The table lists the density of states near the Fermi level and work function of 9 films with (111) faces, calculated with LDA in GPAW. Structural relaxation had been done separately, with PBEsol.

| crystal | crystal structure | film | DOS within 0.2 eV of the Fermi level (states/eV per atom) | work function (eV) |
|---|---|---|---|---|
| Pd(111) | – | 11 Å, Pd at the surface | 2.21 | 5.6 |
| Pt2Rh3(111) | – | 11 Å, Pt at the surface | 1.25 | 6.0 |
| Au2Rh3(111) | – | 11 Å, Au at the surface | 1.13 | 5.4 |
| Co(111) | fcc | 18.0 Å | 1.11 | 5.4 |
| FeCo3(111) | Cu3Au type | 6.0 Å | 1.11 | 4.3 |
| V2Cr7(111) | – | 7 Å, V at the surface | 1.07 | 4.0 |
| MnBe3(111) | Cu3Au type | 11.2 Å | 0.55 | 5.3 |
| Zn2Ga4Au3(111) | – | 10 Å, Zn at the surface | 0.37 | 4.5 |
| LaB6(111) | Pm-3m | 9.5 Å | 0.09 | 4.3 |

- On the whole, the density of states near the Fermi level rose with the work function, though not in every case.
- One exception was MnBe3(111): its work function was larger than that of FeCo3(111) (5.3 eV against 4.3 eV), yet its density of states near the Fermi level was lower (0.55 states/eV per atom against 1.11 states/eV per atom).
- Another pair that did not follow the tendency was Zn2Ga4Au3(111) and V2Cr7(111). Zn2Ga4Au3(111) had the larger work function (4.5 eV versus 4.0 eV), but its density of states near the Fermi level was lower, at 0.37 states/eV per atom against 1.07 states/eV per atom.
- Pt2Rh3(111) had the largest work function, 6.0 eV, and V2Cr7(111) the smallest, 4.0 eV.